Comparing Fermi velocity and volume per atom across crystals of three elements

For 16 crystals of three elements, we compute the Fermi velocity and volume per atom with HISS, using the unnamed plane-wave code, and collect the results in the table below.

| crystal | structure | mean Fermi velocity (×10⁵ m/s) | volume per atom (Å³) |
|---|---|---|---|
| InAuSe2 | R-3m | 5.319 | 22.000 |
| PdTeSe | P3m1 | 6.433 | 21.947 |
| NiTeSe | P3m1 | 6.200 | 20.491 |
| TaNbW2 | Heusler | 7.072 | 16.598 |
| Hf2NbN | Cmmm | 5.179 | 16.308 |
| Hf2TiN | Cmmm | 4.545 | 16.306 |
| TiTaW2 | Heusler | 6.336 | 16.248 |
| TaW2Mo | Heusler | 9.238 | 16.066 |
| ZrAlNi2 | Heusler | 4.467 | 13.949 |
| Al2PtIr | Heusler | 5.983 | 13.739 |
| Al2CuIr | Heusler | 10.517 | 13.248 |
| Al2RhIr | Heusler | 5.989 | 13.048 |
| TaAlNi2 | Heusler | 5.670 | 12.921 |
| Al2CoIr | Heusler | 4.493 | 12.199 |
| VAlNi2 | Heusler | 4.682 | 11.694 |
| LiCo2Ge | Heusler | 8.508 | 10.285 |

At 10.517 ×10⁵ m/s, the Fermi velocity of Al2CuIr is the highest Fermi velocity in the table. The lowest Fermi velocity belongs to ZrAlNi2, with 4.467 ×10⁵ m/s. The volume per atom does not follow the Fermi velocity in any clear way here. If we split the table, the 3 crystals that contain tungsten reach a mean Fermi velocity of 7.549 ×10⁵ m/s, and the rest reach 5.999 ×10⁵ m/s. The Fermi velocity is almost the same for PdTeSe (6.433 ×10⁵ m/s) and TiTaW2 (6.336 ×10⁵ m/s). Their volumes per atom, 21.947 Å³ and 16.248 Å³, are clearly different.